I ran revPBE calculations in SIESTA 5.4.2 for 12 films with (100) faces, and the table collects the resulting density of states near the Fermi level and work function. For the structures themselves, a relaxation with PBEsol was done first, and these calculations start from it.

```
crystal          crystal structure    film  DOS within 0.2 eV of the Fermi level (states/eV per atom)  work function (eV)
YTiGe(100)                  P4/nmm   4.0 Å                                                      1.740               2.352
NiCu(100)                     C2/m  12.1 Å                                                      1.111               4.842
TaWMo(100)                    Fmm2   7.9 Å                                                      0.969               3.387
TiNi4W(100)                   C2/m  15.4 Å                                                      0.831               4.358
ZrVP(100)                     Pnma   9.8 Å                                                      0.688               4.136
RhTe2(100)                    Pnnm   8.1 Å                                                      0.638               4.363
TiNbSi2Ge2(100)                 C2   8.5 Å                                                      0.576               3.955
TiVSi2Ge2(100)                  C2   4.2 Å                                                      0.552               4.122
NiSi(100)                     Pnma  10.2 Å                                                      0.412               4.565
In4CuAg(100)                  I422   6.8 Å                                                      0.385               3.827
SrSnP(100)                  P4/nmm  10.8 Å                                                      0.354               3.101
In5Bi2P3(100)                I-4m2   6.6 Å                                                      0.158               4.189
```

The highest density of states near the Fermi level in the table belongs to YTiGe(100) (1.740 states/eV per atom), and the lowest to In5Bi2P3(100) (0.158 states/eV per atom). For these crystals, knowing the density of states near the Fermi level does not help much in guessing the work function. The 3 crystals that contain phosphorus have a mean density of states near the Fermi level of 0.400 states/eV per atom, while the rest average 0.802 states/eV per atom.